Calculated density and volume per atom of crystals of three elements

Below are calculated density and volume per atom for 7 crystals of three elements. The method throughout is PBEsol, and the code is Quantum ESPRESSO 7.5. We list the mean atomic mass for reference only, since it comes from the formula and not from the calculations.

| crystal | density (g/cm³) | mean atomic mass (u) | volume per atom (Å³) |
|---|---|---|---|
| Hf3SiO8 (Cmmm) | 8.6 | 57.63 | 11.11 |
| AgBO2 (P2_1/c) | 5.5 | 37.67 | 11.34 |
| CaMgO2 (P4/mmm) | 3.4 | 24.10 | 11.74 |
| TiZnCu2 (Heusler) | 7.8 | 60.08 | 12.84 |
| HfCu2Si2 (I4/mmm) | 8.7 | 72.35 | 13.85 |
| ZrTiSe4 (I-4m2) | 5.4 | 75.83 | 23.45 |
| Pb3SeS2 (Immm) | 8.0 | 127.45 | 26.55 |

On the whole, the volume per atom goes up as the mean atomic mass goes up. Expect some exceptions. An exception to watch for is Hf3SiO8. Its mean atomic mass of 57.63 u is above the 24.10 u of CaMgO2, and still its volume per atom (11.11 Å³) is smaller than that of CaMgO2 (11.74 Å³).